Calculated distance to the site's neighbours and density of states near the Fermi level for arsenic-doped crystals

The table below lists distance to the site's neighbours and density of states near the Fermi level for 8 arsenic-doped crystals, all calculated with GFN1-xTB in tblite 0.8.0.

\begin{tabular}{lrrrr}
\hline
crystal & crystal structure & defect & mean distance to neighbours (Å) & DOS within 0.4 eV of the Fermi level (states/eV per atom) \\
\hline
Si4Ge3Sn & P3m1 & As-doped, cell of 32 atoms & 2.519 & 0.178 \\
Si4PbC5 & P3m1 & As-doped, cell of 30 atoms & 2.302 & 0.103 \\
Si6GeC5 & Cm & As-doped, cell of 36 atoms & 2.015 & 0.143 \\
Si2Ge7Sn & R3m & As-doped, cell of 30 atoms & 2.566 & 0.147 \\
TaMo3S8 & P-6m2 & As-doped, cell of 36 atoms & 2.607 & 0.370 \\
Si4Ge3C & P-43m & As-doped, cell of 32 atoms & 2.439 & 0.118 \\
NbMoS4 & P-6m2 & As-doped, cell of 24 atoms & 2.619 & 0.615 \\
Si3C & P-4m2 & As-doped, +1.2\% biaxial strain in the (001) plane, cell of 32 atoms & 2.370 & 0.129 \\
\hline
\end{tabular}

The density of states near the Fermi level runs from 0.103 states/eV per atom for As-doped Si4PbC5 up to 0.615 states/eV per atom for As-doped NbMoS4. In most cases the crystal with the larger distance to the site's neighbours also has the higher density of states near the Fermi level. Compare As-doped Si4Ge3C with As-doped Si6GeC5: distance to the site's neighbours is 2.439 Å and 2.015 Å, density of states near the Fermi level is 0.118 states/eV per atom and 0.143 states/eV per atom. So As-doped Si4Ge3C has the larger distance to the site's neighbours but the lower density of states near the Fermi level.